## Crystals of space group R32: Poisson's ratio, volume per atom and bulk modulus

For 7 crystals of space group R32, Poisson's ratio, volume per atom and bulk modulus were computed with LAMMPS 22 Jul 2025 at the rigid-ion Morse level and are collected below.

```
crystal	Poisson's ratio	volume per atom (Å³)	bulk modulus (GPa)
ZnSiO3	0.35	9.0	219.50
MgSiO3	0.34	9.1	214.62
ScAl3O6	0.32	9.3	254.09
CrFeO3	0.29	9.7	233.33
Ca6Ti2CoNiO12	0.28	12.2	114.96
SiO2	0.34	16.2	64.78
GeO2	0.36	20.3	50.93
```

Among all entries, ScAl3O6 has the highest bulk modulus at 254.09 GPa, while GeO2 has the lowest at 50.93 GPa. Crystals with a larger volume per atom tend to have a lower bulk modulus. Compared with ZnSiO3, ScAl3O6 has a larger volume per atom (9.3 Å³ versus 9.0 Å³) and yet a higher bulk modulus (254.09 GPa versus 219.50 GPa). CrFeO3 and MgSiO3 also deviate from this trend. Although CrFeO3 has the larger volume per atom (9.7 Å³ against 9.1 Å³ for MgSiO3), its bulk modulus is higher, at 233.33 GPa compared with 214.62 GPa.